# Distance to the site's neighbours, change in volume per atom and substitution energy across a set of aluminium-doped crystals that contain cadmium

We calculated the distance to the site's neighbours, change in volume per atom and substitution energy of 16 aluminium-doped crystals that contain cadmium with PET-MAD-S 1.6, using UPET 0.3.1. The results are shown in the table below.

\begin{tabular}{lrrrrr}
\hline
crystal & crystal structure & defect & mean distance to neighbours (Å) & change in volume (\%) & substitution energy (eV) \\
\hline
CdPbTeS & R3m & Al-doped, cell of 28 atoms & 2.79 & 1.367 & -0.17 \\
CdCu2GeSe4 & I-42m & Al-doped, cell of 32 atoms & 2.39 & -0.327 & -1.78 \\
Mg2Cd4TeSe5 & P3m1 & Al-doped, cell of 48 atoms & 2.52 & -0.440 & 1.44 \\
Cd & hcp & Al-doped, cell of 36 atoms & 3.11 & -0.726 & 0.57 \\
HgCdTe2 & P3m1 & Al-doped, cell of 36 atoms & 2.67 & -0.801 & -0.85 \\
Mg2CdAsP & P3m1 & Al-doped, cell of 30 atoms & 2.47 & -0.827 & -0.58 \\
CdSiAs2 & I-42d & Al-doped, cell of 32 atoms & 2.53 & -0.890 & 0.01 \\
Nb2Cd3P4 & P-43m & Al-doped, cell of 36 atoms & 2.40 & -0.981 & -0.80 \\
MgZn4CdO6 & P3m1 & Al-doped, cell of 36 atoms & 1.80 & -1.074 & -3.38 \\
HgCdSe2 & P3m1 & Al-doped, cell of 36 atoms & 2.45 & -1.085 & -0.67 \\
CdTe & C2 & Al-doped, −1.5\% biaxial strain in the (10-10) plane, cell of 24 atoms & 2.70 & -1.236 & 0.45 \\
CdS & wurtzite & Al-doped, cell of 36 atoms & 2.31 & -1.487 & -0.87 \\
Cd2Hg2SeS3 & R3m & Al-doped, cell of 32 atoms & 2.35 & -1.633 & -1.99 \\
CdHgS2 & R3m & Al-doped, cell of 28 atoms & 2.30 & -1.888 & -1.14 \\
MgZn3CdO5 & R3m & Al-doped, cell of 40 atoms & 1.78 & -2.450 & -5.01 \\
CdSnO3 & R-3 & Al-doped, cell of 40 atoms & 2.05 & -2.934 & -3.18 \\
\hline
\end{tabular}

As a rule, crystals with a larger distance to the site's neighbours also have a larger change in volume per atom, though the rule does not hold in every case. Al-doped CdTe does not follow this pattern. Its distance to the site's neighbours of 2.70 Å is larger than the 2.39 Å of Al-doped CdCu2GeSe4, yet its change in volume per atom, -1.236 %, is smaller than that of Al-doped CdCu2GeSe4 (-0.327 %). Among these crystals, the change in volume per atom is largest for Al-doped CdPbTeS, where it reaches 1.367 %. It is smallest for Al-doped CdSnO3, at -2.934 %. The defect energies below assume that atoms are exchanged with the pure elements. The defects themselves are neutral.